## Computed lattice parameter a and longitudinal speed of sound for a set of crystals of space group P-4m2 that contain phosphorus

Using GPAW with PBEsol, I calculated the lattice parameter a and longitudinal speed of sound of 15 crystals of space group P-4m2 that contain phosphorus, and these are the values.

```
crystal,a (Å),longitudinal speed of sound (km/s)
AlBP2,3.4723,9.04
In2PN,3.8385,4.94
GaAlP2,3.8778,6.86
Al2AsP,3.9457,6.66
Ga2AsP,3.9501,5.47
ScAlP2,3.9533,6.04
AlInP2,4.0077,5.87
Li2Zn2AsP,4.0891,5.52
Al2SbP,4.1037,5.74
AlIn5P6,4.1046,5.12
In3CuP2Te2,4.2548,4.10
LiIn3P2Te2,4.2688,3.59
In3AgP2Te2,4.2971,3.85
In3AuP2Te2,4.3095,3.73
In2SbP,4.3662,4.03
```

As a tendency, the crystals whose longitudinal speed of sound is higher have a smaller lattice parameter a. One exception is AlInP2: its longitudinal speed of sound is higher than that of In2PN (5.87 km/s against 4.94 km/s), yet its lattice parameter a is larger (4.0077 Å against 3.8385 Å). The 4 crystals that contain tellurium have a mean lattice parameter a of 4.2826 Å, the others one of 3.9735 Å.